Calculations with PET-MAD-S 1.6, carried out in UPET 0.3.1, gave the mean nearest-neighbour distance and surface energy of 12 films that contain titanium shown in the table.

```
crystal           crystal structure    film  mean nearest-neighbour distance (Å)  surface energy (J/m²)
TiSi(010)                      Pnma   7.3 Å                                2.451                  2.046
TiAl2(010)                     Cmmm  12.1 Å                                2.721                  1.699
TiN(001)                  rock salt  10.5 Å                                2.068                  1.324
ZrTiSi2(100)                 P2_1/m  10.3 Å                                2.543                  1.897
Hf2Ti2CN3(11-20)               R-3m   7.8 Å                                2.094                  3.198
TiO2(110)                    rutile   9.7 Å                                1.885                  0.988
HfTi3(100)                     Imm2   6.0 Å                                2.816                  2.089
Ti2SiGe(100)                   C2/m   4.3 Å                                2.591                  1.072
TiAlMoC(11-20)                P-3m1   6.0 Å                                2.190                  2.563
ZrTiSi4(010)                 P2_1/m   5.4 Å                                2.486                  1.832
TiMoN(110)                   I4_1md   5.9 Å                                1.972                  3.164
Ti2GaC(11-20)              P6_3/mmc   7.6 Å                                2.221                  2.495
```

No clear relation between the mean nearest-neighbour distance and the surface energy was found in this table. The mean nearest-neighbour distance was largest for HfTi3(100) (2.816 Å) and smallest for TiO2(110) (1.885 Å).